Calculations with PBEsol in Quantum ESPRESSO give the formation energy, volume per atom and density of states near the Fermi level of 17 crystals that contain titanium, collected in the table.

| crystal | structure | formation energy (eV/atom) | volume per atom (Å³) | DOS within 0.2 eV of the Fermi level (states/eV per atom) |
|---|---|---|---|---|
| Ba2TiRuO6 | P4/mmm | -2.5568 | 12.55 | 0.37 |
| ZrTiS2 | P4mm | -1.5027 | 16.15 | 0.77 |
| TiVN | P4/nmm | -1.3568 | 10.77 | 0.46 |
| Ti2AlN | R3m | -1.2883 | 12.87 | 0.47 |
| TiWN | Pmn2_1 | -0.9939 | 11.82 | 0.49 |
| Ti4AlAsC2 | P-6m2 | -0.8672 | 13.29 | 0.52 |
| ZrTiW2N2 | Amm2 | -0.8026 | 12.93 | 0.67 |
| TiAl2Pt | P4/mmm | -0.7090 | 15.01 | 0.36 |
| TiPd3 | Cu3Au type | -0.6789 | 14.48 | 0.57 |
| Ti3Ir | Pm-3n | -0.5819 | 15.22 | 1.35 |
| TiGe2 | Fddd | -0.5243 | 15.49 | 0.36 |
| Ti2Pd | I4/mmm | -0.4700 | 15.55 | 0.62 |
| TiTaAl2 | Cmmm | -0.3299 | 16.00 | 0.61 |
| Ti2In3Au3 | Amm2 | -0.2196 | 18.24 | 0.65 |
| TiGe | P6_3/mmc | -0.1601 | 20.86 | 0.26 |
| TiW2 | Fmmm | -0.0322 | 15.69 | 0.98 |
| TiNb | I4_1/amd | 0.0304 | 16.95 | 1.68 |

At the extremes of formation energy lie TiNb, with 0.0304 eV/atom, and Ba2TiRuO6, with -2.5568 eV/atom. In most cases, the volume per atom is larger where the formation energy is higher. TiPd3 departs from this trend: its formation energy of -0.6789 eV/atom exceeds the -1.5027 eV/atom of ZrTiS2, yet its volume per atom of 14.48 Å³ is smaller than the 16.15 Å³ of ZrTiS2.